### Table of calculated band gap and surface energy relative to the bulk and H2: films with (100) faces that contain tin

Below are 12 films with (100) faces that contain tin, each with its band gap and surface energy relative to the bulk and H2 as calculated with PBEsol in GPAW 26.7.0.

| crystal | crystal structure | film | band gap (eV) | surface energy against bulk and H2 (J/m²) |
|---|---|---|---|---|
| GeSn(100) | Pmma | 8.6 Å, H-capped | 0.617 | 0.35 |
| SiGe3Sn2(100) | Imm2 | 8.3 Å, H-capped | 0.431 | 0.34 |
| Ge2Sn(100) | C2/m | 6.3 Å, H-capped | 0.803 | 0.44 |
| Si3GeSn2(100) | Imm2 | 6.2 Å, H-capped | 0.989 | 0.27 |
| Ge5Sn(100) | I-4m2 | 6.2 Å, H-capped | 0.847 | 0.38 |
| Si5Sn(100) | I-4m2 | 4.0 Å, H-capped | 1.431 | 0.20 |
| SiSn(100) | Imm2 | 4.2 Å, H-capped | 1.794 | 0.26 |
| Si3Sn(100) | Pmn2_1 | 8.1 Å, H-capped | 1.065 | 0.20 |
| SiGeSn(100) | Imm2 | 8.2 Å, H-capped | 0.874 | 0.24 |
| Si2Sn(100) | Imma | 4.0 Å, H-capped | 1.330 | 0.20 |
| SiGe4Sn(100) | Imm2 | 6.1 Å, H-capped | 1.024 | 0.33 |
| Si2Ge3Sn(100) | I-4m2 | 8.1 Å, H-capped | 0.800 | 0.29 |

Ge2Sn(100) and Si2Ge3Sn(100) have nearly the same band gap (0.803 eV and 0.800 eV) but clearly different values of the surface energy relative to the bulk and H2 (0.44 J/m² and 0.29 J/m²). In general, the surface energy relative to the bulk and H2 falls as the band gap rises, although not in every case. The tendency does not hold between Ge2Sn(100) and SiGe3Sn2(100): the band gap is 0.803 eV for Ge2Sn(100) and 0.431 eV for SiGe3Sn2(100), but the surface energy relative to the bulk and H2 is 0.44 J/m² for Ge2Sn(100) and 0.34 J/m² for SiGe3Sn2(100), so Ge2Sn(100) has the higher surface energy relative to the bulk and H2. The 9 crystals that contain silicon have a mean surface energy relative to the bulk and H2 of 0.26 J/m², the others a mean of 0.39 J/m².